# Calculated lattice parameter a, lattice parameter b and density of crystals of space group Pmmn that contain nickel

For 8 crystals of space group Pmmn that contain nickel, the table gives the lattice parameter a, lattice parameter b and density as SevenNet-l3i5 calculations in SevenNet yield them. The mean atomic mass does not come from the calculations but follows directly from the formula.

| crystal | a (Å) | mean atomic mass (u) | b (Å) | density (g/cm³) |
|---|---|---|---|---|
| Ni3Sn | 4.26 | 73.70 | 5.34 | 9.47 |
| TaNi3 | 4.24 | 89.26 | 5.10 | 12.04 |
| Ni3Pd | 4.16 | 70.62 | 5.15 | 9.71 |
| Ni3Ru | 4.14 | 69.29 | 5.03 | 9.98 |
| FeNi3 | 4.05 | 57.98 | 5.00 | 8.82 |
| CoNiSi4 | 3.80 | 38.33 | 5.38 | 4.91 |
| NiPt | 2.74 | 126.89 | 3.62 | 15.83 |
| NiPd | 2.72 | 82.56 | 3.65 | 10.39 |

NiPt has the smallest lattice parameter b of the set and CoNiSi4 the largest, with 3.62 Å and 5.38 Å. The table shows a tendency for the density to decrease as the lattice parameter b increases. One exception involves TaNi3 and FeNi3. Although TaNi3 has the larger lattice parameter b, with 5.10 Å against 5.00 Å, its density of 12.04 g/cm³ is higher than that of FeNi3, 8.82 g/cm³. With almost equal lattice parameter b (3.62 Å for NiPt, 3.65 Å for NiPd), the two crystals still reach quite different values of density, 15.83 g/cm³ and 10.39 g/cm³.